**Computed distance to the site's neighbours, maximum gap near the Fermi level and change in volume per atom for a set of point defects in crystals that contain sulfur**

The distance to the site's neighbours, maximum gap near the Fermi level and change in volume per atom given below for 9 point defects in crystals that contain sulfur were obtained from optB88-vdW calculations performed with CP2K 2026.2.

```
crystal    crystal structure                                           defect  mean distance to neighbours (Å)  max. gap near the Fermi level (eV)  change in volume (%)
Pb2SeS                  R-3m                       Cl-doped, cell of 28 atoms                            3.230                               0.613                  0.41
MoS2                P6_3/mmc                                           25% Cl                            2.585                               0.219                  1.37
ZrHf2S6                P-3m1                       Se-doped, cell of 36 atoms                            2.679                               0.827                  0.69
Se5S                      P1                                            4% Sb                            2.693                               0.527                  0.25
K2SnAs2S6                P-3                       Mg-doped, cell of 33 atoms                            2.531                               1.220                 -0.82
Mo2SeS3                 P3m1                       Cl-doped, cell of 24 atoms                            2.541                               0.550                 -1.03
Cd6Se5S                   Cm                                           20% Cl                            2.799                               0.350                  2.66
WMo3Se3S5                 Pm                       As-doped, cell of 24 atoms                            2.574                               0.723                  0.12
HfS2               CdI2 type  16.7% N, +3% biaxial strain in the (0001) plane                            2.049                               1.786                 -5.67
```

The maximum gap near the Fermi level ranges from 0.219 eV for MoS2 with 25% Cl to 1.786 eV for HfS2 with 16.7% N. On the whole, the maximum gap near the Fermi level tends to be smaller where the change in volume per atom is larger. Se-doped ZrHf2S6 and Cl-doped Mo2SeS3 depart from this trend: Se-doped ZrHf2S6 has the larger change in volume per atom (0.69 % against -1.03 %), yet its maximum gap near the Fermi level is larger (0.827 eV against 0.550 eV). A mean maximum gap near the Fermi level of 0.553 eV is found for the 5 crystals that contain selenium, and a mean of 1.013 eV for all others.